For 10 crystals of space group P-1 that contain oxygen, minimum direct gaps were calculated with r2SCAN+D3(BJ) in VASP and are tabulated below. The mean atomic mass is taken from the formula rather than computed.

```
crystal	mean atomic mass (u)	minimum direct gap (eV)
H10C15O2	8	1.85
H5C5N3O	9	2.60
H5C4SNO4	11	4.00
H5C9SClO	12	1.44
PH2C8OF3	13	1.66
H5SeC9ClO	14	1.29
TeH5C9ClO	17	1.03
Al2Ge4O11	31	2.89
Ga2Ge4O11	36	2.55
In2Ge4O11	41	1.62
```

- With 4.00 eV, H5C4SNO4 tops the table in minimum direct gap. At the bottom is TeH5C9ClO, with 1.03 eV.
- No clear link between the mean atomic mass and the minimum direct gap appears here.
- In the series Al2Ge4O11 2.89 eV, Ga2Ge4O11 2.55 eV, In2Ge4O11 1.62 eV, the minimum direct gap decreases with each step down the group.
- Crystals that contain chlorine (3 in all) average 1.25 eV in minimum direct gap, against 2.45 eV for the remaining ones.